# Crystals that contain oxygen: band gap and volume per atom

The table lists the band gap and volume per atom of 13 crystals that contain oxygen, calculated with PBEsol in VASP.

```json
[
  {"crystal": "GaCd2AgO4 (Ama2)", "band gap (eV)": 0.000, "volume per atom (Å³)": 14.821},
  {"crystal": "CaZrNbPbO6 (F-43m)", "band gap (eV)": 0.000, "volume per atom (Å³)": 13.446},
  {"crystal": "ZrNb2SiO8 (Pmm2)", "band gap (eV)": 0.000, "volume per atom (Å³)": 10.290},
  {"crystal": "GaInO2 (P6_3/mmc)", "band gap (eV)": 0.000, "volume per atom (Å³)": 12.724},
  {"crystal": "Li2NbAgO4 (P-6m2)", "band gap (eV)": 0.000, "volume per atom (Å³)": 12.717},
  {"crystal": "Hg2GePbO6 (R32)", "band gap (eV)": 0.000, "volume per atom (Å³)": 12.431},
  {"crystal": "WSi2SnO8 (I-4m2)", "band gap (eV)": 0.000, "volume per atom (Å³)": 10.787},
  {"crystal": "Ag4TeO5 (P-1)", "band gap (eV)": 0.000, "volume per atom (Å³)": 13.839},
  {"crystal": "Rb3BrO (Pm-3m)", "band gap (eV)": 0.377, "volume per atom (Å³)": 32.401},
  {"crystal": "ZnCdSn4O10 (Amm2)", "band gap (eV)": 0.655, "volume per atom (Å³)": 13.706},
  {"crystal": "LaY2Sc3O9 (Cm)", "band gap (eV)": 3.285, "volume per atom (Å³)": 12.680},
  {"crystal": "K2CO3 (P6_3/mmc)", "band gap (eV)": 3.391, "volume per atom (Å³)": 16.341},
  {"crystal": "Lu2VAsO8 (I-4m2)", "band gap (eV)": 3.425, "volume per atom (Å³)": 12.685}
]
```

The band gap does not follow the volume per atom in any clear way here. Li2NbAgO4 and LaY2Sc3O9 have nearly the same volume per atom, 12.717 Å³ and 12.680 Å³, but clearly different band gaps: 0.000 eV and 3.285 eV.

The band gaps here come from PBEsol, which usually underestimates them compared with measurement.